The table lists formation energy, volume per atom, Poisson's ratio and Young's modulus for 8 crystals of space group Imm2, all calculated with PET-OMat-S in UPET.

```
crystal,formation energy (eV/atom),volume per atom (Å³),Poisson's ratio,Young's modulus (GPa)
AlIn2SbAs2,-0.22,29.68,0.27,65.67
Ga3SbAsP,-0.25,24.77,0.24,87.40
CdHg2S3,-0.30,26.69,0.35,46.57
Ga3AsP2,-0.39,21.78,0.23,111.94
AlGa2P2N,-0.45,17.12,0.24,150.46
MgCdHg3Se5,-0.48,29.81,0.34,40.37
TiTa5C3N3,-0.76,11.78,0.27,385.02
Ta3NbN4,-1.19,10.79,0.23,539.50
```

In Young's modulus, the table spanned 40.37 GPa (MgCdHg3Se5) to 539.50 GPa (Ta3NbN4). A tendency showed between volume per atom and Young's modulus: as one rose, the other mostly fell. The comparison of AlIn2SbAs2 with CdHg2S3 ran the other way. With 29.68 Å³ against 26.69 Å³, AlIn2SbAs2 had the larger volume per atom, yet its Young's modulus of 65.67 GPa was higher than the 46.57 GPa of CdHg2S3. Averaged over the 3 crystals that contain nitrogen, the Young's modulus was 358.33 GPa. For the rest it was 70.39 GPa.